This table brings together 7 crystals of space group P2_1 and their density and lattice parameter a. The numbers come from SevenNet-0+D3(BJ) calculations run in SevenNet. The mean atomic mass is not a result of the calculations. It follows directly from the formula.

| crystal | density (g/cm³) | mean atomic mass (u) | a (Å) |
|---|---|---|---|
| YNbO4 | 5.6 | 41.0 | 5.2317 |
| ScTaO4 | 7.3 | 48.3 | 5.0267 |
| LuTaO4 | 10.1 | 70.0 | 5.1091 |
| LuNbO4 | 7.9 | 55.3 | 5.1526 |
| SiGeO4 | 3.0 | 27.5 | 4.9164 |
| ZrHfO4 | 7.9 | 55.6 | 5.1166 |
| SiGeN2O | 3.7 | 28.9 | 5.3534 |

For these crystals, the lattice parameter a and the mean atomic mass appear to vary independently of each other. The lattice parameter a ranges from 4.9164 Å for SiGeO4 up to 5.3534 Å for SiGeN2O.